The following table contains 19 crystals that contain magnesium. For each, the density of states near the Fermi level, shear modulus and elastic constant C44 were computed with PBE in VASP 6.6.1.

```
crystal                DOS within 0.2 eV of the Fermi level (states/eV per atom)  shear modulus (GPa)  C44 (GPa)
MgAl2As2 (R-3m)                                                            0.056                   34      27.38
Mg2Sn (antifluorite)                                                       0.091                   26      28.95
MgCuSb (half-Heusler)                                                      0.155                   36      43.89
LiMgPd2 (Heusler)                                                          0.188                   35      49.62
MgAlAg2 (Heusler)                                                          0.211                   30      55.38
LiMgBi (half-Heusler)                                                      0.266                   15      21.89
MgAg3 (Cu3Au type)                                                         0.297                   27      42.50
MgCd (WC type)                                                             0.328                   15      16.71
Mg3ZnN (Pm-3m)                                                             0.341                   48      55.12
MgAuSn (half-Heusler)                                                      0.352                   27      31.31
LiMg2Pt (Heusler)                                                          0.365                   35      54.80
Sr2MgReO6 (Fm-3m)                                                          0.372                   75      77.90
Mg4N (Pm-3m)                                                               0.376                   39      52.65
Mg3In (Cu3Au type)                                                         0.408                   19      19.25
Mg6Zn2BN (P4/mmm)                                                          0.420                   31      22.10
MgPb3 (P-6m2)                                                              0.491                    8       5.01
LuMg3 (Cu3Au type)                                                         0.789                   15      39.01
MgNi3C (Pm-3m)                                                             0.882                   58      37.69
YMg (CsCl type)                                                            1.257                   21      38.85
```

For the crystals listed, the elastic constant C44 gives no reliable indication of the density of states near the Fermi level. No crystal in the table exceeds the density of states near the Fermi level of YMg, which is 1.257 states/eV per atom, and none falls below that of MgAl2As2, which is 0.056 states/eV per atom.